# Formation energy and net spin moment per atom of crystals of three elements

This table reports the formation energy and net spin moment per atom of 9 crystals of three elements, calculated with PBEsol using SIESTA. The column of mean atomic masses is derived from the formulas rather than computed.

| crystal | structure | formation energy (eV/atom) | mean atomic mass (u) | net moment per atom (μB) |
|---|---|---|---|---|
| Mn3Zn2Ag | Cmmm | 0.17 | 67.24 | 1.66 |
| MnCoPt6 | Pmm2 | -0.12 | 160.54 | 0.89 |
| VOF | P2_1/c | -2.61 | 28.65 | 0.67 |
| Cr3FeS8 | R-3 | -0.78 | 39.03 | 0.51 |
| Sr3Ru2O7 | I4/mmm | -2.17 | 48.08 | 0.29 |
| Mn2CrS3 | C2/m | -0.70 | 43.01 | 0.13 |
| CdFeSe2 | Cm | -0.11 | 81.55 | 0.00 |
| NaCrO2 | C2/m | -2.05 | 26.75 | 0.00 |
| MnNiSb | I-4m2 | 0.01 | 78.46 | 0.00 |

For these entries, knowing the net spin moment per atom does not allow the mean atomic mass to be judged in any clear way.